## Calculated maximum gap near the Fermi level and substitution energy for point defects in crystals that contain oxygen

For each of 10 point defects in crystals that contain oxygen, the table gives the maximum gap near the Fermi level and substitution energy as calculated with LDA in VASP.

| crystal | crystal structure | defect | max. gap near the Fermi level (eV) | substitution energy (eV) |
|---|---|---|---|---|
| SiO2 | P4_2/mnm | Pd-doped, cell of 24 atoms | 2.6 | 7.870 |
| LuScO3 | P3m1 | Pb-doped, cell of 30 atoms | 2.3 | 7.583 |
| MgSiO3 | R-3 | Sn-doped, cell of 70 atoms | 3.4 | 6.656 |
| La2Si3O9 | P6_3/m | Ga-doped, cell of 28 atoms | 4.4 | 5.509 |
| Ba2ScNbO6 | Fm-3m | K-doped, cell of 30 atoms | 2.7 | 4.389 |
| NaNbO3 | R3c | Ti-doped, cell of 40 atoms | 2.3 | 1.639 |
| HfMnO3 | R3c | In-doped, cell of 40 atoms | 0.5 | 1.124 |
| Ga3InO6 | R3 | Si-doped, cell of 40 atoms | 2.3 | -0.438 |
| SrTiO3 | cubic perovskite | Hf-doped, cell of 40 atoms | 1.9 | -0.600 |
| InGaZnO4 | R3m | Si-doped, cell of 28 atoms | 1.4 | -1.035 |

The maximum gap near the Fermi level and the substitution energy tend to move together in this set: crystals with a larger maximum gap near the Fermi level usually have a higher substitution energy. The tendency does not hold for Ga-doped La2Si3O9 and Pd-doped SiO2. With 4.4 eV against 2.6 eV, Ga-doped La2Si3O9 has the larger maximum gap near the Fermi level, but its substitution energy, 5.509 eV, is lower than that of Pd-doped SiO2, 7.870 eV.

K-doped Ba2ScNbO6 and Pb-doped LuScO3 likewise do not follow the tendency. With 2.7 eV against 2.3 eV, K-doped Ba2ScNbO6 has the larger maximum gap near the Fermi level, while its substitution energy, 4.389 eV, is lower than the 7.583 eV of Pb-doped LuScO3. At the top of the maximum gap near the Fermi level range is Ga-doped La2Si3O9 with 4.4 eV, and at the bottom is In-doped HfMnO3 with 0.5 eV.

For the neutral defects listed, the energies are given for atoms exchanged with the pure elements.